Computed density and bulk modulus for a set of crystals of space group Cm that contain nitrogen

The table lists the density and bulk modulus of 9 crystals of space group Cm that contain nitrogen. All values were calculated with PET-MAD-S 1.6 in UPET.

<table>
<tr><th>crystal</th><th>density (g/cm³)</th><th>bulk modulus (GPa)</th></tr>
<tr><td>HfTaW2N4</td><td>15.3</td><td>293.2</td></tr>
<tr><td>ZrHf5AlGaN2</td><td>11.1</td><td>129.7</td></tr>
<tr><td>Ta2Nb3N5</td><td>10.9</td><td>280.1</td></tr>
<tr><td>TaNb3N5</td><td>8.7</td><td>259.9</td></tr>
<tr><td>HfTi5CN5</td><td>6.9</td><td>248.3</td></tr>
<tr><td>Ga2InAsN2</td><td>6.2</td><td>118.3</td></tr>
<tr><td>YAlIn2N4</td><td>5.7</td><td>138.2</td></tr>
<tr><td>Sc3AlInN5</td><td>5.2</td><td>203.0</td></tr>
<tr><td>NaLi2Sc3N3Cl3</td><td>3.0</td><td>68.8</td></tr>
</table>

HfTaW2N4 shows the highest density in the table, with 15.3 g/cm³. NaLi2Sc3N3Cl3 lies at the other end, with 3.0 g/cm³. Crystals with a higher bulk modulus tend to have a higher density.

One exception concerns HfTi5CN5 and ZrHf5AlGaN2. Of the two, HfTi5CN5 has the higher bulk modulus, at 248.3 GPa compared with 129.7 GPa. Its density of 6.9 g/cm³ is nevertheless lower than the 11.1 g/cm³ found for ZrHf5AlGaN2. The 3 crystals that contain tantalum have a mean density of 11.6 g/cm³. The remaining crystals average 6.3 g/cm³.

Whether every crystal listed here can be synthesised is not settled by such calculations. Some are known only from theory.